Films with (11-20) faces and their calculated ionisation energy and electron affinity

Calculated values of ionisation energy and electron affinity are given below for 13 films with (11-20) faces. All were obtained with PBE using the unnamed code.

```json
[
  {"crystal": "Y2O3(11-20)", "crystal structure": "P-3m1", "film": "11.0 Å", "ionisation energy (eV)": 4.31, "electron affinity (eV)": 1.5},
  {"crystal": "Y2ScAlO6(11-20)", "crystal structure": "P-6m2", "film": "7.1 Å", "ionisation energy (eV)": 5.11, "electron affinity (eV)": 1.9},
  {"crystal": "AlBiO3(11-20)", "crystal structure": "R3c", "film": "8.1 Å", "ionisation energy (eV)": 5.27, "electron affinity (eV)": 2.4},
  {"crystal": "SrCeO3(11-20)", "crystal structure": "P3m1", "film": "9.6 Å", "ionisation energy (eV)": 4.22, "electron affinity (eV)": 2.4},
  {"crystal": "MgO(11-20)", "crystal structure": "wurtzite", "film": "9.9 Å", "ionisation energy (eV)": 5.67, "electron affinity (eV)": 2.6},
  {"crystal": "SnPbSe2(11-20)", "crystal structure": "R-3m", "film": "4.3 Å", "ionisation energy (eV)": 4.69, "electron affinity (eV)": 3.4},
  {"crystal": "MgCdTe2(11-20)", "crystal structure": "R3m", "film": "9.3 Å", "ionisation energy (eV)": 5.58, "electron affinity (eV)": 3.7},
  {"crystal": "Al2TeC(11-20)", "crystal structure": "R3m", "film": "10.8 Å", "ionisation energy (eV)": 4.60, "electron affinity (eV)": 4.0},
  {"crystal": "Cd2TeSe(11-20)", "crystal structure": "R3m", "film": "9.1 Å", "ionisation energy (eV)": 5.50, "electron affinity (eV)": 4.2},
  {"crystal": "MnZn4Se5(11-20)", "crystal structure": "R3m", "film": "6.1 Å", "ionisation energy (eV)": 5.11, "electron affinity (eV)": 4.5},
  {"crystal": "GaP(11-20)", "crystal structure": "wurtzite", "film": "5.8 Å", "ionisation energy (eV)": 5.68, "electron affinity (eV)": 4.5},
  {"crystal": "AlInO3(11-20)", "crystal structure": "R3c", "film": "5.2 Å", "ionisation energy (eV)": 6.35, "electron affinity (eV)": 4.8},
  {"crystal": "GaInSe3(11-20)", "crystal structure": "R3c", "film": "3.4 Å", "ionisation energy (eV)": 5.98, "electron affinity (eV)": 5.4}
]
```

Of all entries, the electron affinity is largest for GaInSe3(11-20) (5.4 eV) and smallest for Y2O3(11-20) (1.5 eV). Where the electron affinity is larger, the ionisation energy is, as a rule, higher too. This tendency is not followed by MnZn4Se5(11-20) and MgO(11-20). Although MnZn4Se5(11-20) has the larger electron affinity (4.5 eV against 2.6 eV), its ionisation energy is lower (5.11 eV against 5.67 eV). A further exception is given by Al2TeC(11-20) and AlBiO3(11-20). The electron affinity of Al2TeC(11-20) (4.0 eV) is larger than that of AlBiO3(11-20) (2.4 eV), yet the ionisation energy of Al2TeC(11-20) (4.60 eV) is lower than that of AlBiO3(11-20) (5.27 eV). Averaged over the 6 crystals that contain oxygen, the electron affinity is 2.6 eV. For the other crystals the average is 4.2 eV.